## Crystals of four elements compared by densities of states near the Fermi level

PySCF 2.15.1 calculations with RPBE gave the densities of states near the Fermi level of the 9 crystals of four elements in the table. Structures were relaxed beforehand with PBEsol. The mean atomic mass is not a calculated result but follows from the formula.

```
crystal    structure  mean atomic mass (u)  DOS within 0.2 eV of the Fermi level (states/eV per atom)
Ga2CuSiN4      P-6m2                    36                                                      0.174
AlGaAsN         P3m1                    46                                                      0.138
AlGaSbN         Pmm2                    58                                                      0.296
HfNbSn2O6     P4/mmm                    60                                                      0.346
GaInAsN         P3m1                    68                                                      0.301
GaBSbAs         P3m1                    69                                                      0.405
AlIn4Sb4P       P4mm                   100                                                      0.439
PdPtSiGe      P2_1/m                   101                                                      0.262
In2WMoAs2       C2/m                   110                                                      0.698
```

In2WMoAs2 has the highest density of states near the Fermi level in the table (0.698 states/eV per atom), and AlGaAsN has the lowest density of states near the Fermi level (0.138 states/eV per atom). A higher mean atomic mass generally goes with a higher density of states near the Fermi level here, though not in every case. The tendency fails for PdPtSiGe compared with HfNbSn2O6. Its mean atomic mass is higher (101 u against 60 u), but its density of states near the Fermi level is lower (0.262 states/eV per atom against 0.346 states/eV per atom). Mean density of states near the Fermi level: 0.479 states/eV per atom for the 3 crystals that contain indium, 0.270 states/eV per atom for the remaining ones.